# Sheets that contain tin: electron affinity, mean nearest-neighbour distance, minimum direct gap and ionisation energy

For 13 sheets that contain tin we have calculated the electron affinity, mean nearest-neighbour distance, minimum direct gap and ionisation energy with PBEsol, and the runs were done in VASP 6.6.1. The results are tabulated below.

| crystal | electron affinity (eV) | mean nearest-neighbour distance (Å) | minimum direct gap (eV) | ionisation energy (eV) |
|---|---|---|---|---|
| SnI2 | 3.88 | 3.16 | 2.349 | 5.81 |
| GeSnBi4S8 | 5.27 | 2.72 | 0.872 | 5.81 |
| ZrSn2Se6 | 5.60 | 2.69 | 0.735 | 5.85 |
| Hf4SnSe10 | 5.37 | 2.64 | 0.622 | 5.61 |
| Hf2Sn2Se5S3 | 5.16 | 2.60 | 1.166 | 5.96 |
| Zr2SnS6 | 5.93 | 2.56 | 1.128 | 6.56 |
| TiSn3S8 | 5.97 | 2.51 | 0.938 | 6.39 |
| GeSnPCl | 4.41 | 2.49 | 1.279 | 5.52 |
| Hf4TiSnS12 | 5.85 | 2.49 | 0.438 | 6.29 |
| ZrTiSn2S8 | 5.75 | 2.46 | 0.948 | 6.57 |
| GeSn2S6 | 5.37 | 2.46 | 1.506 | 6.60 |
| CdSnSb2S6 | 4.90 | 2.45 | 1.186 | 5.66 |
| CdSnAs2S6 | 4.61 | 2.30 | 1.470 | 5.72 |

Minimum direct gap and electron affinity broadly run against each other here: a larger minimum direct gap usually comes with a smaller electron affinity. Zr2SnS6 goes against this: its minimum direct gap is larger than that of Hf4SnSe10 (1.128 eV against 0.622 eV), yet its electron affinity is larger (5.93 eV against 5.37 eV). Taking only the 3 crystals that contain hafnium gives a mean minimum direct gap of 0.742 eV. The rest of the table gives 1.241 eV.